Mean nearest-neighbour distance and bulk modulus of crystals of three elements

For 13 crystals of three elements I calculated the mean nearest-neighbour distance and bulk modulus with r2SCAN, using VASP 6.6.1. The results are in the table below. Mean atomic masses are not from the calculations but from the formulas.

| crystal | mean atomic mass (u) | mean nearest-neighbour distance (Å) | bulk modulus (GPa) |
|---|---|---|---|
| SrPt2O6 (P-31m) | 64 | 2.04 | 100 |
| PtSnO4 (P2/m) | 63 | 2.02 | 209 |
| GaInTe2 (P4/mmm) | 110 | 3.03 | 49 |
| Cd3PbTe4 (P-43m) | 132 | 2.89 | 36 |
| CaAs2O6 (P-31m) | 32 | 1.90 | 135 |
| ZrCo2Si2 (I4/mmm) | 53 | 2.36 | 200 |
| CoSiGe (P4/nmm) | 53 | 2.34 | 154 |
| Sn3PbS4 (Pm-3m) | 86 | 2.93 | 59 |
| Ti3GaN4 (Pm-3m) | 34 | 2.13 | 265 |
| Ni4Si5Ge3 (P-43m) | 49 | 2.37 | 141 |
| Sn2SbBr (P-6m2) | 110 | 3.13 | 36 |
| Al2InSb3 (P3m1) | 89 | 2.70 | 52 |
| GaBiO3 (cubic perovskite) | 65 | 2.09 | 202 |

- SrPt2O6 and GaBiO3 have nearly the same mean atomic mass (64 u and 65 u), but clearly different bulk moduli (100 GPa and 202 GPa).
- I see a general tendency for a higher mean atomic mass to go with a lower bulk modulus.
- One exception is PtSnO4: its mean atomic mass is higher than that of CaAs2O6 (63 u against 32 u), yet its bulk modulus is higher (209 GPa against 135 GPa).
- I also found GaBiO3 and Ni4Si5Ge3 going against it. With 65 u against 49 u, GaBiO3 has a higher mean atomic mass than Ni4Si5Ge3, while its bulk modulus of 202 GPa is higher than that of Ni4Si5Ge3, which is 141 GPa.